For each of 9 crystals that contain tantalum, the density, formation energy and mean nearest-neighbour distance were calculated with SevenNet-l3i5 in SevenNet and entered in the table below.

```
crystal              density (g/cm³)  formation energy (eV/atom)  mean nearest-neighbour distance (Å)
Zr4TaC5 (I4/mmm)               7.880                      −0.825                                 2.30
TiTa3NbC5 (R3m)               11.140                      −0.684                                 2.22
Ta3WC4 (C2/m)                 14.457                      −0.415                                 2.21
Ta2NbPSe10 (Pmm2)              5.710                      −0.280                                 2.47
K2TaNbO6 (R3m)                 5.556                      −2.555                                 2.11
Ta2NbPO10 (Pmm2)               6.424                      −2.290                                 1.83
TaMoN (P4/nmm)                12.830                      −0.808                                 2.20
Ba3TaRu2O9 (P4/mmm)            7.569                      −2.175                                 2.18
TaAl2 (fluorite)               6.321                       0.612                                 2.72
```

Sorting the table by mean nearest-neighbour distance shows the formation energy increasing for the most part. The tendency fails for Zr4TaC5 relative to Ta3WC4: the mean nearest-neighbour distance is larger for Zr4TaC5 (2.30 Å, as against 2.21 Å), whereas the formation energy is lower (−0.825 eV/atom, as against −0.415 eV/atom). The mean nearest-neighbour distance hardly separates TaMoN (2.20 Å) from Ba3TaRu2O9 (2.18 Å), yet the formation energy does, at −0.808 eV/atom and −2.175 eV/atom. The highest formation energy belongs to TaAl2 (0.612 eV/atom) and the lowest to K2TaNbO6 (−2.555 eV/atom).